Below are 18 crystals of space group Pmm2 that contain oxygen. Their minimum direct gaps come from HSE06@PBE calculations run in GPAW. All structures used here come from an earlier relaxation with PBEsol. Mean atomic masses are given for comparison. They follow from the formula and are not an output of the calculations.

| crystal | mean atomic mass (u) | minimum direct gap (eV) |
|---|---|---|
| Ba2In2O5 | 64.9 | 2.94 |
| BaHf2PbO6 | 79.8 | 5.00 |
| MgZnO2 | 30.4 | 3.34 |
| MgZn3O4 | 35.6 | 3.00 |
| Ba3SrSn4O12 | 58.3 | 2.75 |
| Ca2HfSnO6 | 47.3 | 4.98 |
| BaSrZr2O6 | 50.3 | 5.45 |
| WSnO5 | 54.6 | 2.56 |
| Ba2TaBiO6 | 76.1 | 3.34 |
| Sr2LaTaO6 | 59.1 | 4.23 |
| ZrHfGe2O6 | 51.1 | 3.11 |
| HfPbSO2 | 89.9 | 1.99 |
| Sr2ZrHfO6 | 54.1 | 5.75 |
| KHf2BiO6 | 70.1 | 4.96 |
| Ba2LaNbO6 | 60.2 | 4.70 |
| LiZr2BiO6 | 49.4 | 4.17 |
| ZrSnPb2O6 | 72.0 | 3.69 |
| Zr2HfGeO8 | 46.8 | 2.45 |

In this table the mean atomic mass and the minimum direct gap show no clear relation. The largest minimum direct gap in the set belongs to Sr2ZrHfO6 at 5.75 eV, the smallest to HfPbSO2 at 1.99 eV. Not all of these crystals are necessarily possible to make. The calculations do not settle that, and some exist only on paper.